For 10 crystals that contain germanium, the electron–phonon coupling constant, product of resistivity and mean free path and density of states near the Fermi level were calculated with PBEsol in the unnamed plane-wave code. The results are given below.

| crystal | electron–phonon coupling λ | resistivity × mean free path (×10⁻¹⁶ Ω m²) | DOS within 0.2 eV of the Fermi level (states/eV per atom) |
|---|---|---|---|
| LiZnGe (P6_3mc) | 0.838 | 11.029 | 0.307 |
| TaRuGe (P4/nmm) | 0.557 | 11.576 | 0.610 |
| SrCuAuGe2 (I-4m2) | 0.491 | 13.763 | 0.314 |
| WGe2 (I4/mmm) | 0.438 | 21.555 | 0.280 |
| CaSi2Ge2 (P-3m1) | 0.360 | 20.619 | 0.266 |
| ZrGeSb (P4/nmm) | 0.307 | 18.348 | 0.327 |
| TiSiGe (Fdd2) | 0.284 | 13.075 | 0.362 |
| TiVSi2Ge2 (F222) | 0.214 | 19.216 | 0.342 |
| TiNbSi2Ge2 (F222) | 0.207 | 20.415 | 0.283 |
| MoGe2 (I4/mmm) | 0.187 | 35.713 | 0.234 |

There is an inverse tendency: where the density of states near the Fermi level is higher, the product of resistivity and mean free path is usually smaller. One exception is TiVSi2Ge2 compared with LiZnGe. Its density of states near the Fermi level of 0.342 states/eV per atom exceeds the 0.307 states/eV per atom of LiZnGe, while its product of resistivity and mean free path of 19.216 ×10⁻¹⁶ Ω m² is larger than the 11.029 ×10⁻¹⁶ Ω m² of LiZnGe. At 0.610 states/eV per atom, the density of states near the Fermi level of TaRuGe is the highest in the set. The density of states near the Fermi level of MoGe2, 0.234 states/eV per atom, is the lowest.